In this section I turn to 9 oxygen interstitials in crystals that contain indium. Their density of states near the Fermi level and maximum shift of a host atom, as listed below, come from calculations with PBE that I carried out in VASP.

| crystal | crystal structure | defect | DOS within 0.4 eV of the Fermi level (states/eV per atom) | max. shift of a host atom (Å) |
|---|---|---|---|---|
| InCu3O2 | R-3m | O interstitial, cell of 25 atoms | 0.21 | 0.99 |
| InHg | R-3m | O interstitial, cell of 33 atoms | 0.40 | 0.83 |
| GaInTe2 | P2/m | O interstitial, cell of 25 atoms | 0.41 | 0.54 |
| In2Au | P4/nmm | O interstitial, cell of 25 atoms | 0.37 | 0.51 |
| AlInBAs3 | P3m1 | O interstitial, cell of 25 atoms | 0.07 | 0.51 |
| GaInSbP | P3m1 | O interstitial, cell of 37 atoms | 0.17 | 0.47 |
| GaInAsN | P3m1 | O interstitial, cell of 37 atoms | 0.11 | 0.40 |
| InAg3 | Cu3Au type | O interstitial, cell of 33 atoms | 0.29 | 0.25 |
| In | fcc | O interstitial, cell of 28 atoms | 0.46 | 0.17 |

The maximum shift of a host atom gives little indication of the density of states near the Fermi level here. The two do not appear to be related in any clear way. No crystal in the table exceeds the O interstitial in InCu3O2 in maximum shift of a host atom (0.99 Å), and none falls below the O interstitial in In (0.17 Å).